Formation energy and maximum zone-centre phonon frequency without LO shift across crystals of four elements

For this table we took 12 crystals of four elements and ran SevenNet-0 calculations in SevenNet 0.13.0 to get their formation energy and maximum zone-centre phonon frequency without LO shift. The mean atomic mass column came from the formulas, not from the calculations.

```
crystal      structure  formation energy (eV/atom)  mean atomic mass (u)  max. phonon at Γ, no LO shift (cm⁻¹)
Na2CdFeAs2       P-4m2                      −0.174                  60.7                                174.86
LuYAl2O6          Pmma                      −3.333                  41.4                                742.82
Al3AuAs2Se2      P-4m2                      −0.478                  73.2                                333.79
Sr2ZrHfO6         Amm2                      −3.311                  54.1                                764.43
CoNiMoSi6         P3m1                      −0.427                  42.5                                455.77
La2AuSi3Ge3       Amm2                      −0.430                  86.3                                355.86
LaCdCuPd         F-43m                      −0.445                 105.3                                104.06
MnFeCo5Pt         Pmmm                      −0.036                  75.1                                213.99
CoCuSiGe        Pmn2_1                      −0.160                  55.8                                317.12
Al5Ni3CuIr        P4mm                      −0.649                  56.7                                345.18
Y2Al5BN8          P3m1                      −1.104                  27.2                               1127.64
HfTaNbN3          Amm2                      −1.171                  82.4                                561.88
```

On the whole, maximum zone-centre phonon frequency without LO shift and formation energy pulled in opposite directions here. Where the maximum zone-centre phonon frequency without LO shift was higher, the formation energy was mostly lower. One exception was CoNiMoSi6 against Al3AuAs2Se2. CoNiMoSi6 had the higher maximum zone-centre phonon frequency without LO shift (455.77 cm⁻¹ against 333.79 cm⁻¹), yet its formation energy was higher, −0.427 eV/atom against −0.478 eV/atom. MnFeCo5Pt stood out with the highest formation energy of the set, −0.036 eV/atom, and LuYAl2O6 with the lowest formation energy, −3.333 eV/atom. Among the 3 crystals that contain cobalt, the average formation energy was −0.208 eV/atom, against −1.233 eV/atom among all the others.